We calculated the maximum atomic spin moment and gap between filled and empty levels of 15 point defects in crystals that contain bismuth at the HSE06 level with VASP. The values are listed in the table below. Prior to these calculations, the geometries were optimised with PBEsol.

```
crystal    crystal structure                                                     defect  max. spin moment of an atom (μB)  gap between filled and empty levels (eV)
LaFeBi2O6                 R3          Fe-on-Bi antisite (site 1 of 2), cell of 30 atoms                              4.21                                      2.20
BiFeO3                   R3c                                 Cl-doped, cell of 30 atoms                              4.11                                      0.50
CoSnBi2O6                 R3                  O vacancy (site 2 of 2), cell of 29 atoms                              2.72                                      1.71
SrBi2Te4                   –                        Bi vacancy, sheet, cell of 27 atoms                              0.46                                      0.88
InBiBr6                    –                        Bi vacancy, sheet, cell of 31 atoms                              0.38                                      2.18
Bi2SO2                I4/mmm                               Bi vacancy, cell of 24 atoms                              0.35                                      0.00
ScAlBi2O6                 R3                                                     25% Cd                              0.20                                      0.97
Bi2SeO2               I4/mmm                                  N-doped, cell of 25 atoms                              0.18                                      0.00
Bi2Te3                     –                                            7.14% Si, sheet                              0.16                                      0.47
BiSbTe3                    –                                            14.3% Si, sheet                              0.16                                      0.44
BiSbTe2Se                  –                          Si-doped, sheet, cell of 20 atoms                              0.16                                      0.25
Bi2Se3                     –                                            8.33% Sb, sheet                              0.15                                      0.00
BiSbSe3                    –  Sb-on-Se antisite (next to 3 Sb), sheet, cell of 35 atoms                              0.12                                      0.17
Ba2TaBiO6                R-3                                 Ag-doped, cell of 30 atoms                              0.08                                      0.00
Al8BiAs7                Pmm2          Al-on-As antisite (site 3 of 5), cell of 32 atoms                              0.00                                      0.00
```

There is a broad tendency for the maximum atomic spin moment to increase with the gap between filled and empty levels: entries with a larger gap between filled and empty levels mostly show a larger maximum atomic spin moment. Bi2Te3 with 7.14% Si and the Bi vacancy in Bi2SO2 provide a counterexample. The gap between filled and empty levels of Bi2Te3 with 7.14% Si is larger (0.47 eV against 0.00 eV), but the maximum atomic spin moment of Bi2Te3 with 7.14% Si is smaller (0.16 μB against 0.35 μB). A comparison of the Bi vacancy in InBiBr6 with Cl-doped BiFeO3 gives a further counter-example. Despite its larger gap between filled and empty levels (2.18 eV, against 0.50 eV for Cl-doped BiFeO3), the Bi vacancy in InBiBr6 shows a maximum atomic spin moment of 0.38 μB, which is smaller than the value of 4.11 μB obtained for Cl-doped BiFeO3.